**Summary of formation energy, lattice parameter a and density in crystals of space group Cmc2_1 that contain tellurium**

Using GPAW 26.7.0 with PBE+D3(BJ), we computed the formation energy, lattice parameter a and density of 7 crystals of space group Cmc2_1 that contain tellurium. The table summarizes the results. No calculation is needed for the mean atomic mass, which the formula fixes.

| crystal | formation energy (eV/atom) | a (Å) | density (g/cm³) | mean atomic mass (u) |
|---|---|---|---|---|
| ZrPbTe4 | −0.4864 | 4.04 | 7.2 | 135 |
| HfGeTe4 | −0.4679 | 3.97 | 7.5 | 127 |
| ZrGeTe4 | −0.5251 | 3.96 | 6.6 | 112 |
| HfSiTe4 | −0.4379 | 3.93 | 7.3 | 119 |
| ZrTiTe4 | −0.6288 | 3.69 | 6.9 | 108 |
| WTeC | 0.5827 | 2.96 | 10.8 | 108 |
| MoTeC | 0.4831 | 2.96 | 7.9 | 79 |

The 3 crystals that contain zirconium have a mean lattice parameter a of 3.90 Å, the others 3.46 Å. Broadly, a higher mean atomic mass goes with a larger lattice parameter a in this set. Despite a mean atomic mass of 119 u, higher than the 112 u of ZrGeTe4, HfSiTe4 has a lattice parameter a of 3.93 Å, which is smaller than the 3.96 Å of ZrGeTe4.